## Band gap on the k-point mesh, formation energy and maximum atomic spin moment of crystals that contain cobalt

This table contains 10 crystals that contain cobalt. Their band gap on the k-point mesh, formation energy and maximum atomic spin moment were computed with PBE+U in VASP 6.6.1. Zero stands for any gap under 0.1 eV.

| crystal | gap on the k-point mesh (eV) | formation energy (eV/atom) | max. spin moment of an atom (μB) |
|---|---|---|---|
| Zr3CoO4F6 (Fm-3m) | 2.65 | −3.529 | 2.8 |
| NaCo4F13 (I-4) | 2.10 | −2.171 | 3.2 |
| K2LiCo3F12 (C2/m) | 1.92 | −2.562 | 3.3 |
| CsZnCoF6 (Imma) | 1.37 | −2.598 | 3.2 |
| NaGa3Co2O8 (Pmna) | 1.25 | −1.839 | 3.1 |
| Na11Li3Co2O9 (P3) | 1.22 | −1.527 | 2.6 |
| MnCo2BiO6 (Cmcm) | 1.04 | −1.418 | 2.7 |
| CaCo3Ir4O12 (Im-3) | 0.00 | −1.378 | 2.5 |
| CoSbO3 (Pnma) | 0.00 | −1.464 | 2.7 |
| MnCoCuO4 (Cmcm) | 0.00 | −1.332 | 3.7 |

The highest formation energy in the table is found for MnCoCuO4 (−1.332 eV/atom), the lowest for Zr3CoO4F6 (−3.529 eV/atom). A general tendency is observed for the formation energy to fall as the band gap on the k-point mesh rises. The tendency is not followed by NaCo4F13 and CsZnCoF6. Although the band gap on the k-point mesh of NaCo4F13 is larger (2.10 eV against 1.37 eV), its formation energy is higher than that of CsZnCoF6 (−2.171 eV/atom against −2.598 eV/atom). Averaged over the 4 crystals that contain fluorine, the formation energy is −2.715 eV/atom, compared with −1.493 eV/atom for the rest of the table.